Maximum gap near the Fermi level, change in volume per atom and distance to the site's neighbours computed for copper-doped crystals that contain oxygen

This section treats 12 copper-doped crystals that contain oxygen. The table gives their maximum gap near the Fermi level, change in volume per atom and distance to the site's neighbours, each computed with PBE in VASP.

| crystal | crystal structure | defect | max. gap near the Fermi level (eV) | change in volume (%) | mean distance to neighbours (Å) |
|---|---|---|---|---|---|
| Zn2SiO4 | I-42d | Cu-doped, cell of 28 atoms | 1.6 | -0.06 | 1.9805 |
| Mg2NbAlO6 | R3 | Cu-doped, cell of 40 atoms | 2.4 | 0.06 | 2.1361 |
| Mg2SnO4 | Imma | Cu-doped, cell of 28 atoms | 1.4 | 0.03 | 2.0340 |
| Mg2ZnO3 | C2/c | Cu-doped, cell of 36 atoms | 1.3 | -0.11 | 2.1644 |
| Mg3ZnO4 | C2/m | Cu-doped, cell of 32 atoms | 1.9 | -0.10 | 2.1651 |
| AlAgO2 | R-3m | Cu-doped, cell of 28 atoms | 1.4 | -1.46 | 1.9577 |
| AlInCdO4 | Imma | Cu-doped, cell of 28 atoms | 0.7 | -1.32 | 2.1614 |
| Mg4ZnO5 | R-3m | Cu-doped, cell of 40 atoms | 1.8 | -0.02 | 2.1681 |
| MnCO3 | R-3c | Cu-doped, cell of 40 atoms | 1.9 | -1.31 | 2.2097 |
| CoCO3 | R-3c | Cu-doped, cell of 40 atoms | 0.9 | 0.05 | 2.1704 |
| Mg2TiGeO6 | R3 | Cu-doped, cell of 40 atoms | 1.8 | 0.07 | 2.1395 |
| MgZn3O4 | Pm-3m | Cu-doped, cell of 32 atoms | 0.3 | 0.10 | 2.1586 |

Among these crystals, Cu-doped MnCO3 has the largest distance to the site's neighbours, 2.2097 Å, and Cu-doped AlAgO2 the smallest, 1.9577 Å. Across the table, the distance to the site's neighbours and the maximum gap near the Fermi level vary without a recognizable pattern.